## Results for crystals that contain antimony: minimum direct gaps

The table below lists the minimum direct gaps of 6 crystals that contain antimony, which I calculated with vdW-DF-cx in VASP. Before these runs, the structures had already been relaxed with PBE+D3(BJ). Unlike the other columns, the mean atomic mass came from the formula alone.

| crystal | mean atomic mass (u) | minimum direct gap (eV) |
|---|---|---|
| NaSbBr2Cl2 (Pm) | 62.58 | 2.15 |
| InBi2SbS6 (Cm) | 84.69 | 0.86 |
| BiSbS3 (Cm) | 85.38 | 0.58 |
| InBi2SbTe4S2 (Pm) | 122.91 | 0.50 |
| Sc2BiSbTe2Se4 (Cm) | 99.17 | 0.39 |
| Sb2Te2Se (R3m) | 115.54 | 0.17 |

There was a general tendency for a higher mean atomic mass to go with a smaller minimum direct gap. This did not hold for InBi2SbTe4S2 compared with Sc2BiSbTe2Se4. With a higher mean atomic mass of 122.91 u against 99.17 u, InBi2SbTe4S2 still had a larger minimum direct gap, 0.50 eV against 0.39 eV. The minimum direct gap ranged from 0.17 eV for Sb2Te2Se up to 2.15 eV for NaSbBr2Cl2.